Crystals of space group P2: effective hole mass and band gap

Listed here are 6 crystals of space group P2 together with their effective hole mass and band gap, each value having been calculated at the PBEsol level in CP2K 2026.2. The atomic positions and cell shapes had been optimized beforehand with PBE.

| crystal | hole mass (mₑ) | band gap (eV) |
|---|---|---|
| YTaNbAlO8 | 1.847 | 3.4 |
| Lu2TaNbO8 | 2.132 | 3.7 |
| LaYTa2O8 | 2.224 | 3.9 |
| LaLuTa2O8 | 3.936 | 4.0 |
| LuScTa2O8 | 2.211 | 4.0 |
| LuYTa2O8 | 2.767 | 4.1 |

The effective hole mass is largest for LaLuTa2O8, with 3.936 mₑ, and smallest for YTaNbAlO8, with 1.847 mₑ. A larger effective hole mass is usually accompanied by a larger band gap in this table. An exception is LaYTa2O8 compared with LuScTa2O8. Its effective hole mass is larger: 2.224 mₑ versus 2.211 mₑ. Its band gap is smaller: 3.9 eV versus 4.0 eV.